**Comparing crystals that contain copper by Fermi velocity and density of states near the Fermi level**

In this example, VASP 6.6.1 and TPSS were used to calculate the Fermi velocity and density of states near the Fermi level for 12 crystals that contain copper, and the results are collected in the table below. One detail to keep in mind is that the crystal structures were relaxed with PBE before these calculations were made. Unlike the other columns, the mean atomic mass comes from the formula alone, not from the calculations.

```
crystal  structure  mean atomic mass (u)  mean Fermi velocity (×10⁵ m/s)  DOS within 0.2 eV of the Fermi level (states/eV per atom)
CuBiSe2        R3m                   108                             3.4                                                       0.36
Cu2Pt       I4/mmm                   107                             7.9                                                       0.38
CoCuAg2        R3m                    85                             4.7                                                       0.61
NbCu          R-3m                    78                             5.2                                                       0.90
Ni2CuSn    Heusler                    75                             6.1                                                       0.56
TaAl2Cu     I4/mmm                    75                             2.8                                                       1.08
PrCuO2        R-3m                    59                             0.6                                                       1.11
InCuO2        P4mm                    53                             4.9                                                       0.37
AlCu          R-3m                    45                             9.4                                                       0.33
Al2NiCu     P4/mmm                    44                             8.9                                                       0.23
CuO       P4_2/mmc                    40                             3.0                                                       0.55
MgCuO2       P-6m2                    30                             2.9                                                       0.46
```

One trend stands out: when the Fermi velocity is higher, the density of states near the Fermi level is in most cases lower. Looking closely, NbCu and MgCuO2 do not fit the pattern. The Fermi velocity is 5.2 ×10⁵ m/s for NbCu and 2.9 ×10⁵ m/s for MgCuO2, while the density of states near the Fermi level is 0.90 states/eV per atom for NbCu and 0.46 states/eV per atom for MgCuO2, so the density of states near the Fermi level of NbCu is higher. Splitting the table into two groups helps. Those that contain oxygen, 4 crystals in all, average 2.9 ×10⁵ m/s in Fermi velocity, compared with 6.0 ×10⁵ m/s for the rest.